Shear modulus, Poisson's ratio, elastic constant C11 and formation energy of crystals of two elements: calculated values

We consider 11 crystals of two elements. For each of them, shear modulus, Poisson's ratio, elastic constant C11 and formation energy were calculated with PBEsol, using VASP.

| crystal | shear modulus (GPa) | Poisson's ratio | C11 (GPa) | formation energy (eV/atom) |
|---|---|---|---|---|
| YTe (WC type) | 38 | 0.2567 | 92.25 | -1.3538 |
| LuIn3 (Cu3Au type) | 28 | 0.3062 | 98.27 | -0.3840 |
| PtPb2 (fluorite) | 16 | 0.4101 | 122.35 | -0.1548 |
| HfCd (P4/nmm) | 37 | 0.3296 | 167.95 | -0.1064 |
| NbAl (I4_1/amd) | 61 | 0.3232 | 195.87 | -0.2424 |
| CuSe (rock salt) | 36 | 0.3468 | 200.58 | -0.0905 |
| VZn3 (Cu3Au type) | 75 | 0.2652 | 201.10 | -0.0631 |
| NbAu3 (P4/mmm) | 49 | 0.3792 | 237.17 | -0.1413 |
| AlNi3 (Cu3Au type) | 94 | 0.2989 | 268.21 | -0.4491 |
| AlCo (P2_13) | 92 | 0.2807 | 315.47 | -0.4475 |
| BP (zinc blende) | 164 | 0.1345 | 346.07 | -0.4365 |

A tendency appears when we sort by the Poisson's ratio. As the Poisson's ratio becomes higher, the shear modulus mostly becomes lower. An example against the trend is NbAu3 compared with LuIn3. With 0.3792 against 0.3062, NbAu3 has the higher Poisson's ratio. Its shear modulus, however, is higher: 49 GPa against 28 GPa. We find the same kind of exception for AlNi3 and YTe. Here AlNi3 has the higher Poisson's ratio, 0.2989 compared with 0.2567. Its shear modulus should then follow the tendency. Instead, the shear modulus of AlNi3 is higher, at 94 GPa compared with 38 GPa for YTe. For PtPb2 the Poisson's ratio is 0.4101, the highest value in the table. For BP it is 0.1345, the lowest value.